Crystals that contain silicon: mean nearest-neighbour distance, formation energy and density

The table gives mean nearest-neighbour distance, formation energy and density of 9 crystals that contain silicon. These are calculated values, obtained with PBE in GPAW. Note on the mass column: it is taken from the formula and was not calculated.

```
crystal     structure  mean nearest-neighbour distance (Å)  formation energy (eV/atom)  mean atomic mass (u)  density (g/cm³)
Si4SnC5          Imm2                                 1.92                        0.01                 29.11            4.188
TaNb3SiC3        P3m1                                 2.27                       -0.62                 65.47            8.639
Co6NiPtSi8         R3                                 2.34                       -0.52                 52.00            7.522
PdPtSi2        Pmc2_1                                 2.45                       -0.58                 89.42            9.725
PdSi             Pnma                                 2.46                       -0.52                 67.25            7.397
TiVSi4         P2_1/m                                 2.49                       -0.41                 35.19            4.234
Si3Ge2Sn3          P1                                 2.51                        0.25                 73.21            5.054
Si3Ge8Pb3          Cm                                 2.52                        0.17                 91.92            5.774
HfNbSi4          Amm2                                 2.55                       -0.47                 63.96            6.725
```

In most cases, a higher density goes with a lower formation energy. Compare Si3Ge2Sn3 and Si4SnC5. Density: 5.054 g/cm³ and 4.188 g/cm³. Formation energy: 0.25 eV/atom and 0.01 eV/atom. So Si3Ge2Sn3 has the higher density but the higher formation energy. Compare also Si3Ge8Pb3 with TiVSi4. The density is higher for Si3Ge8Pb3 (5.774 g/cm³) than for TiVSi4 (4.234 g/cm³). The formation energy does not follow. It is higher for Si3Ge8Pb3 (0.17 eV/atom) than for TiVSi4 (-0.41 eV/atom). The density of PdPtSi2 is the highest in the set (9.725 g/cm³). The density of Si4SnC5 is the lowest (4.188 g/cm³). With 4.188 g/cm³ and 4.234 g/cm³, Si4SnC5 and TiVSi4 match in density. In formation energy they differ, at 0.01 eV/atom and -0.41 eV/atom.